This entry collects 8 point defects in crystals that contain cadmium. For each one I list the distance to the site's neighbours, density of states near the Fermi level and change in volume per atom, calculated in GPAW 26.7.0 at the PBE level.

```
crystal     crystal structure                                           defect  mean distance to neighbours (Å)  DOS within 0.4 eV of the Fermi level (states/eV per atom)  change in volume (%)
CaZnCd                   Ima2                                           25% Au                             3.09                                                        0.6                  -2.2
Ca2CdGe                  Fmmm                                         6.25% Hf                             3.36                                                        0.5                  -2.1
CdCu2                P6_3/mmc                                           25% Ag                             2.96                                                        0.4                  -1.4
Al7Cd                    P2/m                                         7.14% Zn                             2.89                                                        0.4                  -0.2
Cd2Rh                  P4/mmm  25% Pd, −0.8% biaxial strain in the (001) plane                             2.82                                                        0.3                   0.0
Cd3Se2S                 P-3m1                       In-doped, cell of 24 atoms                             2.84                                                        0.1                   0.5
ZrCdCu2               Heusler                       Au-doped, cell of 32 atoms                             2.84                                                        0.4                   1.3
Li2CdSiGe2                R3m                       Pb-doped, cell of 24 atoms                             3.11                                                        0.3                   5.5
```

Pb-doped Li2CdSiGe2 has the largest change in volume per atom in the table (5.5 %), and CaZnCd with 25% Au has the smallest change in volume per atom (-2.2 %). Where the change in volume per atom is larger, the density of states near the Fermi level is usually lower. The rule is not strict. One exception is Au-doped ZrCdCu2: its change in volume per atom is larger than that of Cd2Rh with 25% Pd (1.3 % against 0.0 %), yet its density of states near the Fermi level is higher (0.4 states/eV per atom against 0.3 states/eV per atom).